# The maximum gap near the Fermi level and distance to the site's neighbours of point defects in crystals that contain scandium from calculation

Every value in the table below is a calculated one: the unnamed code was used with PBE to obtain the maximum gap near the Fermi level and distance to the site's neighbours of 10 point defects in crystals that contain scandium.

\begin{tabular}{lrrrr}
\hline
crystal & crystal structure & defect & max. gap near the Fermi level (eV) & mean distance to neighbours (Å) \\
\hline
Y2ScInN4 & I-4m2 & O-doped, cell of 32 atoms & 0.91 & 2.4372 \\
YSc2Al2N5 & R3m & 6.67\% C & 0.28 & 2.3213 \\
Sc2ZnGeO6 & R3 & 16.7\% F & 1.78 & 2.3113 \\
ScTaO4 & C2/c & Ti-doped, cell of 24 atoms & 3.12 & 2.2727 \\
YSc2In2N5 & R3m & Ti-doped, cell of 40 atoms & 1.01 & 2.2368 \\
ScGa2N3 & P6\_3mc & 6.25\% Cd & 1.68 & 2.2097 \\
ScAlGa2In2N6 & Cm & O-doped, cell of 36 atoms & 1.07 & 2.1693 \\
Sc3AlGa2N6 & Cm & O-doped, cell of 36 atoms & 2.08 & 2.1239 \\
Sc3InN4 & C2/m & Si-doped, cell of 32 atoms & 0.79 & 2.0808 \\
ScAlIn2O6 & P-6m2 & N-doped, cell of 30 atoms & 1.37 & 1.9883 \\
\hline
\end{tabular}

The distance to the site's neighbours and the maximum gap near the Fermi level seem to vary independently in this set of crystals, with no clear pattern linking them.